### Calculated band gap and density of crystals that contain cadmium

For this numerical experiment the band gap and density of 16 crystals that contain cadmium were calculated with PBEsol, using Quantum ESPRESSO 7.5, and the results are collected in the following table.

\begin{tabular}{lrrr}
\hline
crystal & structure & band gap (eV) & density (g/cm³) \\
\hline
CdAg & CsCl type & 0.000 & 10.08 \\
MgCdAg2 & P4/mmm & 0.000 & 8.21 \\
ZnCd5O6 & P-3m1 & 0.000 & 8.06 \\
AlCd2Ru & Pm & 0.000 & 7.89 \\
Cd2Hg2Te3S & Pm & 0.000 & 6.75 \\
CdGe2SnN4 & Cm & 0.215 & 6.67 \\
VCdSeO2 & P4/mmm & 0.000 & 6.27 \\
CdCu2GeTe4 & I-4 & 0.000 & 6.06 \\
Cd2Ge2Br3N3 & R3 & 0.000 & 6.02 \\
Cd6TeSe3S2 & P31m & 0.690 & 5.46 \\
Zn4CdSe5 & I-4m2 & 0.971 & 5.46 \\
Mg2Zn3CdO6 & R3 & 1.211 & 5.04 \\
MgZn2CdSe4 & Cm & 1.207 & 4.92 \\
MgCdAsI & R3m & 0.000 & 4.35 \\
CaZn2Cd3S6 & P3m1 & 1.358 & 4.11 \\
Mg3CdF8 & C2/m & 5.170 & 3.89 \\
\hline
\end{tabular}

As a rule, though not without exceptions, the crystals with a larger band gap are those with a lower density. An exception to the trend appears when CdGe2SnN4 is compared with MgCdAsI. The band gap of CdGe2SnN4, 0.215 eV, is larger than that of MgCdAsI, 0.000 eV, and still its density is higher, 6.67 g/cm³ against 4.35 g/cm³. The band gaps obtained here with PBEsol are likely smaller than measured ones, as is usual for this method.